### Calculated effective hole mass and band gap for crystals of two elements

Below are the effective hole mass and band gap for 7 crystals of two elements. All values were calculated with PBEsol+D3(BJ) using GPAW 26.7.0. Structures were not relaxed with the method used here but earlier, with r2SCAN+D3(BJ).

```
crystal  structure  hole mass (mₑ)  band gap (eV)
InSe         P-6m2            0.11          0.299
Bi2Se3        R-3m            0.23          0.304
SnSe2    CdI2 type            0.92          0.560
GaSe        P6_3mc            0.24          0.870
AlSe          C2/m            0.44          1.128
SnS2     CdI2 type            1.07          1.342
SiSe2         Ibam            1.28          1.646
```

At the top of the range of effective hole mass is SiSe2 with 1.28 mₑ. At the bottom is InSe with 0.11 mₑ. In most cases, a crystal with a larger band gap also has a larger effective hole mass. The tendency does not hold for GaSe and SnSe2: GaSe has the larger band gap, 0.870 eV against 0.560 eV, but a smaller effective hole mass, 0.24 mₑ against 0.92 mₑ.